Calculated data: mean nearest-neighbour distance, density and formation energy of 10 crystals of space group Pmn2_1 that contain germanium. Method: PBEsol. Program: GPAW 26.7.0. The mean atomic mass is given for reference. It follows directly from the formula.

\begin{tabular}{lrrrr}
\hline
crystal & mean atomic mass (u) & mean nearest-neighbour distance (Å) & density (g/cm³) & formation energy (eV/atom) \\
\hline
Ni4SiGe & 56 & 2.33 & 8.4 & -0.482 \\
HgGeB2C & 61 & 1.94 & 7.0 & 0.522 \\
CoAuSiGe & 89 & 2.37 & 10.1 & -0.114 \\
TiCoSiGe & 52 & 2.40 & 6.5 & -0.485 \\
HfNiSiGe & 84 & 2.44 & 9.5 & -0.501 \\
ZrPtGe2 & 108 & 2.59 & 10.3 & -0.634 \\
AuPdGe2 & 112 & 2.55 & 10.8 & -0.224 \\
Ir2SiGe & 121 & 2.45 & 13.7 & -0.513 \\
ZnGeB2C & 34 & 1.86 & 4.6 & 0.470 \\
CdGeB2C & 44 & 1.93 & 5.3 & 0.547 \\
\hline
\end{tabular}

There is a tendency here. Crystals with a higher density usually have a larger mean nearest-neighbour distance. Compare Ni4SiGe with TiCoSiGe. Ni4SiGe has the higher density (8.4 g/cm³ against 6.5 g/cm³), but its mean nearest-neighbour distance is smaller (2.33 Å against 2.40 Å). The largest mean nearest-neighbour distance is that of ZrPtGe2, at 2.59 Å. The smallest mean nearest-neighbour distance is that of ZnGeB2C, at 1.86 Å.

The calculations say nothing about whether all these crystals can be made. Several are hypothetical.